## Computed bulk modulus and elastic constant C33 for a set of crystals of three elements

The table below lists the bulk modulus and elastic constant C33 of 11 crystals of three elements. All values were calculated with PBEsol in VASP 6.6.1.

```
crystal            bulk modulus (GPa)  C33 (GPa)
Sr2TiO4 (I4/mmm)                  138     250.18
YScN2 (P4/mmm)                    186     381.22
LiInO2 (I4_1/amd)                 102      89.34
Sc2GeS (R-3m)                      90     148.03
Mg5HgO6 (P-6m2)                   118     159.37
Nb3AlCu2 (P4/mmm)                 172     253.66
Co2RuMo (P4/mmm)                  303     466.11
MgSn2Br6 (P-31m)                   33      43.85
Zr2TiC3 (I4/mmm)                  239     508.24
ZrWC (P3m1)                       231     424.51
RbAgS (P4/nmm)                     30      41.17
```

The bulk modulus ranges from 30 GPa for RbAgS to 303 GPa for Co2RuMo. The elastic constant C33 and the bulk modulus mostly move in the same direction. A crystal with a higher elastic constant C33 usually also has a higher bulk modulus. Comparing Sc2GeS with LiInO2 shows an exception. The elastic constant C33 of Sc2GeS is higher (148.03 GPa against 89.34 GPa), while its bulk modulus is lower (90 GPa against 102 GPa).